Calculated values of linear thermal expansion coefficient at 300 K, entropy at 298 K and maximum zone-centre phonon frequency without LO shift for 12 crystals of space group F-43m follow. Method: PBEsol, program: VASP 6.6.1.

\begin{tabular}{lrrr}
\hline
crystal & linear thermal expansion at 300 K (×10⁻⁶/K) & entropy at 298 K (J/(K·mol of atoms)) & max. phonon at Γ, no LO shift (cm⁻¹) \\
\hline
TaW2Mo & 4.6 & 31.6 & 232 \\
TaNbW2 & 5.3 & 33.2 & 237 \\
ReTeS & 6.3 & 29.5 & 448 \\
TiAlIrRu & 6.4 & 25.3 & 330 \\
MoTeS & 8.6 & 32.5 & 429 \\
Be5Pd & 10.8 & 13.6 & 871 \\
Li2AlRh & 13.5 & 23.0 & 454 \\
MgCuPdSn & 21.6 & 40.6 & 245 \\
Li2AgGe & 22.7 & 30.1 & 377 \\
Li2ZnGe & 24.0 & 27.5 & 376 \\
Na2CdPb & 35.1 & 46.7 & 171 \\
Na2AuSn & 35.1 & 44.4 & 202 \\
\hline
\end{tabular}

The maximum zone-centre phonon frequency without LO shift ranges from 171 cm⁻¹ for Na2CdPb to 871 cm⁻¹ for Be5Pd. Where the entropy at 298 K is higher, the maximum zone-centre phonon frequency without LO shift is usually lower. Compare MoTeS with TiAlIrRu: entropy at 298 K 32.5 J/(K·mol of atoms) and 25.3 J/(K·mol of atoms), maximum zone-centre phonon frequency without LO shift 429 cm⁻¹ and 330 cm⁻¹. Here the higher entropy at 298 K comes with the higher maximum zone-centre phonon frequency without LO shift.